## Calculated formation energy, density and volume per atom of crystals that contain gold

For 11 crystals that contain gold, the formation energy, density and volume per atom were calculated with PBEsol using VASP, and the results are collected below. The mean atomic mass is not a calculated result but follows from the chemical formula.

```
crystal      structure  formation energy (eV/atom)  density (g/cm³)  mean atomic mass (u)  volume per atom (Å³)
Mg6AgAu         P4/mmm                     -0.2232             4.89                    56                 19.13
Cs5RbAu2Ge8         Pm                     -0.2871             5.17                   108                 34.64
Cs2AgAuBr6      I4/mmm                     -1.0602             5.34                   105                 32.62
In12CuAg2Au       Pmm2                      0.0043             8.08                   116                 23.82
In2Au2C3           R3m                      1.3613             9.54                    94                 16.40
InAg2AuPd          R3m                     -0.0721            12.19                   127                 17.27
ZnNiAuPd        P4_222                     -0.1937            12.93                   107                 13.73
Ni3Au3Sn2         Pmm2                     -0.0402            13.38                   126                 15.58
AuPd2             Cmcm                     -0.0575            14.81                   137                 15.32
MnAu4             C2/m                     -0.0431            17.03                   169                 16.43
Au3Pd2Ir          C2/m                      0.1216            17.64                   166                 15.62
```

Cs5RbAu2Ge8 has the largest volume per atom (34.64 Å³) and ZnNiAuPd the smallest volume per atom (13.73 Å³). A higher density mostly goes with a smaller volume per atom, though not in every case. Exceptions exist. One is MnAu4, whose density of 17.03 g/cm³ is higher than the 12.93 g/cm³ of ZnNiAuPd, while its volume per atom of 16.43 Å³ is larger than the 13.73 Å³ of ZnNiAuPd. MnAu4 is denser than ZnNiAuPd even though its volume per atom is larger. The reason is that its atoms are heavier on average, with a mean atomic mass of 169 u against 107 u. A mean volume per atom of 15.48 Å³ holds for the 4 crystals that contain palladium, compared with 22.66 Å³ for the remaining ones.